optB88-vdW calculations with CP2K were performed for 12 crystals of the CsCl type, and the resulting elastic constant C44, density of states near the Fermi level and Young's modulus are given in the table. The values of the mean atomic mass are derived from the composition alone and are not results of the calculations.

\begin{tabular}{lrrrr}
\hline
crystal & mean atomic mass (u) & C44 (GPa) & DOS within 0.2 eV of the Fermi level (states/eV per atom) & Young's modulus (GPa) \\
\hline
TiRu & 74.5 & 85 & 0.269 & 275 \\
RuSi & 64.6 & 57 & 0.144 & 243 \\
ScPt & 120.0 & 55 & 0.636 & 118 \\
ZrZn & 78.3 & 63 & 0.330 & 104 \\
InNi & 86.8 & 54 & 0.470 & 98 \\
ScAg & 76.4 & 44 & 0.879 & 84 \\
YAl & 57.9 & 61 & 0.381 & 83 \\
YZn & 77.1 & 41 & 1.165 & 83 \\
YAg & 98.4 & 35 & 0.663 & 77 \\
YIn & 101.9 & 42 & 0.534 & 54 \\
CdAg & 110.1 & 42 & 0.256 & 40 \\
LaAg & 123.4 & 23 & 1.234 & 38 \\
\hline
\end{tabular}

With 85 GPa, the elastic constant C44 of TiRu is the highest in the set. The lowest elastic constant C44, 23 GPa, is calculated for LaAg. As a general tendency, crystals whose Young's modulus is higher also have a higher elastic constant C44. One counterexample is found in InNi, whose Young's modulus is higher than that of YAl (98 GPa against 83 GPa) while its elastic constant C44 is lower (54 GPa against 61 GPa). The 4 crystals that contain silver show a mean elastic constant C44 of 36 GPa, compared with 57 GPa for the remaining ones. In the series ScAg 44 GPa, YAg 35 GPa, LaAg 23 GPa, where a single element is replaced by the next member down its group, the elastic constant C44 decreases at every step.